### Table of surface energy and mean nearest-neighbour distance for films with (010) faces that contain nitrogen

This table gives calculated values of the surface energy and mean nearest-neighbour distance for 15 films with (010) faces that contain nitrogen. All values come from PET-MAD-S 1.6+D3(BJ) calculations run in UPET.

| crystal | crystal structure | film | surface energy (J/m²) | mean nearest-neighbour distance (Å) |
|---|---|---|---|---|
| Si2GeN4(010) | P2_1/m | 7.4 Å | 2.961 | 1.6978 |
| YSc2InN4(010) | C2/m | 4.9 Å | 2.945 | 2.1454 |
| Y2ScAlN4(010) | C2/m | 4.9 Å | 2.732 | 2.0881 |
| MgSiN2(010) | Pna2_1 | 6.5 Å | 2.360 | 1.7660 |
| Al2GaInN4(010) | Cm | 4.9 Å | 2.209 | 1.8643 |
| ZnGeN2(010) | Pna2_1 | 6.5 Å | 2.062 | 1.8362 |
| ScInN2(010) | Pna2_1 | 7.0 Å | 1.801 | 2.0590 |
| Lu2YN3(010) | Immm | 9.6 Å | 1.622 | 2.3118 |
| Sc4AlInN6(010) | Cmmm | 13.4 Å | 1.493 | 2.1305 |
| Sc2InN3(010) | Immm | 4.5 Å | 1.445 | 2.2059 |
| Sc3AlInN5(010) | Cm | 4.5 Å | 1.443 | 2.1085 |
| NaLi2Sc3N3Cl3(010) | Cm | 5.0 Å | 1.258 | 2.0870 |
| AlGa3P2N2(010) | Cm | 7.0 Å | 1.100 | 1.9877 |
| Al2In2AsN3(010) | Cm | 3.5 Å | 0.737 | 1.9322 |
| GaB2AsN2(010) | Cm | 7.5 Å | 0.527 | 1.6773 |

In this table, the mean nearest-neighbour distance and the surface energy show no clear relation. With 2.3118 Å, the mean nearest-neighbour distance of Lu2YN3(010) is the largest in this table. The mean nearest-neighbour distance of GaB2AsN2(010), 1.6773 Å, is the smallest.